This table holds density of states near the Fermi level and substitution energy for 16 point defects in crystals that contain selenium. The values come from PBE+D3(BJ) calculations in GPAW.

| crystal | crystal structure | defect | DOS within 0.4 eV of the Fermi level (states/eV per atom) | substitution energy (eV) |
|---|---|---|---|---|
| TaNbTe2Se2 | P-6m2 | V-doped, cell of 24 atoms | 0.7 | 0.689 |
| Nb2Se3S | P3m1 | As-doped, cell of 24 atoms | 0.7 | 1.964 |
| TiMoSe4 | P-6m2 | In-doped, cell of 24 atoms | 0.6 | 3.911 |
| TaSe2 | CdI2 type | Ti-doped, −3% biaxial strain in the (0001) plane, cell of 27 atoms | 0.5 | -0.975 |
| Sc2CuSeS3 | P-6m2 | Br-doped, cell of 28 atoms | 0.4 | 0.409 |
| NbMoSe2S2 | P-6m2 | P-doped, cell of 24 atoms | 0.4 | 1.360 |
| Hf2TeSe3 | P3m1 | S-doped, cell of 24 atoms | 0.4 | -0.456 |
| TaWSe4 | P-6m2 | S-doped, cell of 24 atoms | 0.4 | -0.500 |
| Pt2TeSeS2 | P3m1 | Cl-doped, cell of 24 atoms | 0.3 | 0.438 |
| TiMoSe3S | P3m1 | Sb-doped, cell of 24 atoms | 0.3 | 1.452 |
| Pt4Te3Se5 | P3m1 | As-doped, cell of 36 atoms | 0.3 | 0.227 |
| HfTi4Se10 | P-3m1 | Ta-doped, cell of 45 atoms | 0.3 | 0.921 |
| PtSe2 | CdI2 type | Cl-doped, cell of 27 atoms | 0.3 | 0.407 |
| ZrHfTe3Se | P3m1 | As-doped, cell of 36 atoms | 0.3 | 0.806 |
| HfTiSe2S2 | Pm | P-doped, cell of 24 atoms | 0.2 | 2.221 |
| TaSnSe4 | P-3m1 | Bi-doped, cell of 24 atoms | 0.2 | 1.356 |

The substitution energy does not follow the density of states near the Fermi level in any clear way here. The highest substitution energy belongs to In-doped TiMoSe4, the lowest to Ti-doped TaSe2.